Listed here are density and mean nearest-neighbour distance for 14 crystals that contain germanium. They were obtained from calculations with SIESTA at the PBEsol level. Mean atomic masses in the table are derived from the formulae, not from the calculations.

<table>
<tr><th>crystal</th><th>structure</th><th>density (g/cm³)</th><th>mean atomic mass (u)</th><th>mean nearest-neighbour distance (Å)</th></tr>
<tr><td>Si3Ge5</td><td>P3m1</td><td>4.22</td><td>55.9</td><td>2.415</td></tr>
<tr><td>SiGe3</td><td>P3m1</td><td>4.54</td><td>61.5</td><td>2.434</td></tr>
<tr><td>Ga4SiGeSe2</td><td>I-4</td><td>4.68</td><td>67.2</td><td>2.447</td></tr>
<tr><td>In2CdGeAs4</td><td>I-42m</td><td>5.47</td><td>89.3</td><td>2.540</td></tr>
<tr><td>Ge2C3</td><td>R-3m</td><td>5.71</td><td>36.3</td><td>1.804</td></tr>
<tr><td>GaInGeO4</td><td>R3m</td><td>5.76</td><td>45.9</td><td>2.041</td></tr>
<tr><td>ZrTiSiGe</td><td>P2_1/m</td><td>6.00</td><td>60.0</td><td>2.568</td></tr>
<tr><td>GeTe</td><td>R3m</td><td>6.16</td><td>100.1</td><td>2.859</td></tr>
<tr><td>HfGe5N8</td><td>I-4</td><td>6.40</td><td>46.7</td><td>1.875</td></tr>
<tr><td>ZrGe</td><td>NiAs type</td><td>6.50</td><td>81.9</td><td>2.761</td></tr>
<tr><td>Hf3Ge3N8</td><td>R3</td><td>7.72</td><td>61.8</td><td>1.908</td></tr>
<tr><td>RuGe</td><td>P2_13</td><td>10.14</td><td>86.8</td><td>2.460</td></tr>
<tr><td>TiPt3Si3Ge</td><td>Pm</td><td>10.57</td><td>98.7</td><td>2.460</td></tr>
<tr><td>Au2Ge</td><td>cubic Laves</td><td>13.44</td><td>155.5</td><td>2.888</td></tr>
</table>

In general, the mean atomic mass is higher where the mean nearest-neighbour distance is larger. The relation is a tendency, not a rule. A counterexample is ZrTiSiGe against Ga4SiGeSe2: its mean nearest-neighbour distance is larger (2.568 Å against 2.447 Å), but its mean atomic mass of 60.0 u is lower than the 67.2 u of Ga4SiGeSe2. A similar mean nearest-neighbour distance does not imply a similar mean atomic mass: GeTe and Au2Ge have mean nearest-neighbour distances of 2.859 Å and 2.888 Å, but mean atomic masses of 100.1 u and 155.5 u. These calculations do not establish whether all of these crystals can be made. Some exist only on paper.